Listed below are the maximum gap near the Fermi level and maximum shift of a host atom of 12 point defects in crystals that contain chlorine. All values were calculated at the PBE+D3(BJ) level, with VASP used throughout.

```
crystal    crystal structure                                                                         defect  max. gap near the Fermi level (eV)  max. shift of a host atom (Å)
WMoP2Cl2                P3m1  Mo-on-W antisite, +2.25% biaxial strain in the (0001) plane, cell of 24 atoms                               0.379                          0.014
NbS2Cl2                 C2/m                                              Nb interstitial, cell of 31 atoms                               0.472                          0.490
Ti2BrN2Cl                R3m                                     Ti vacancy (site 2 of 2), cell of 23 atoms                               0.936                          0.190
ZrNCl                   R-3m                                                    N vacancy, cell of 23 atoms                               0.974                          0.107
BiTeCl                P6_3mc    Bi-on-Te antisite, −1% biaxial strain in the (0001) plane, cell of 24 atoms                               0.995                          0.068
Ag4I3Cl                 P3m1                                     Ag vacancy (site 1 of 4), cell of 31 atoms                               1.138                          0.219
Hf2BrN2Cl                R3m                                      N vacancy (site 2 of 2), cell of 23 atoms                               1.206                          0.089
Cd2I3Cl                 R-3m                                             Cl-on-I antisite, cell of 24 atoms                               1.987                          0.125
HfNCl                   R-3m                                               F interstitial, cell of 25 atoms                               2.050                          1.357
HfCl4                   P2/c                                     Cl vacancy (1-fold site), cell of 29 atoms                               2.739                          0.688
AlCl3                   C2/m      O interstitial, −1.5% biaxial strain in the (001) plane, cell of 33 atoms                               3.349                          0.995
MgCl2                   R-3m      Mg interstitial, +2% biaxial strain in the (0001) plane, cell of 37 atoms                               3.854                          1.399
```

- The maximum gap near the Fermi level ranges from 0.379 eV for the Mo-on-W antisite in WMoP2Cl2 to 3.854 eV for the Mg interstitial in MgCl2.
- The maximum shift of a host atom and the maximum gap near the Fermi level are found to rise together in most cases.
- A departure from this tendency is seen for the Nb interstitial in NbS2Cl2 and the N vacancy in Hf2BrN2Cl. Although the maximum shift of a host atom of the Nb interstitial in NbS2Cl2 (0.490 Å) is larger than that of the N vacancy in Hf2BrN2Cl (0.089 Å), its maximum gap near the Fermi level is smaller, at 0.472 eV against 1.206 eV.